Computed density, minimum direct gap and volume per atom for crystals of space group Imm2

The values below are calculated with PBE+D3(BJ) in CP2K and cover the density, minimum direct gap and volume per atom of 10 crystals of space group Imm2.

| crystal | density (g/cm³) | minimum direct gap (eV) | volume per atom (Å³) |
|---|---|---|---|
| Al2GaN3 | 4.24 | 3.274 | 10.82 |
| AlB3N4 | 2.35 | 2.830 | 10.20 |
| MgZn4Se4S | 4.61 | 1.482 | 22.85 |
| AlGaInP3 | 3.83 | 1.474 | 21.99 |
| AlGa2As3 | 4.69 | 0.854 | 23.07 |
| Al3SbP2 | 3.20 | 0.708 | 22.91 |
| Al2InSbAs2 | 4.61 | 0.584 | 26.45 |
| GaIn2AsP2 | 4.86 | 0.458 | 24.82 |
| AlGa2Sb3 | 5.03 | 0.440 | 29.23 |
| In5AsP4 | 4.86 | 0.305 | 26.39 |

- The minimum direct gap and the volume per atom run in opposite directions, with a larger minimum direct gap generally going with a smaller volume per atom.
- The tendency does not hold for Al2GaN3 and AlB3N4. With a minimum direct gap of 3.274 eV, Al2GaN3 exceeds AlB3N4 (2.830 eV) in this respect, but its volume per atom of 10.82 Å³ is larger than that of AlB3N4, which is 10.20 Å³.
- The minimum direct gap ranges from 0.305 eV for In5AsP4 to 3.274 eV for Al2GaN3.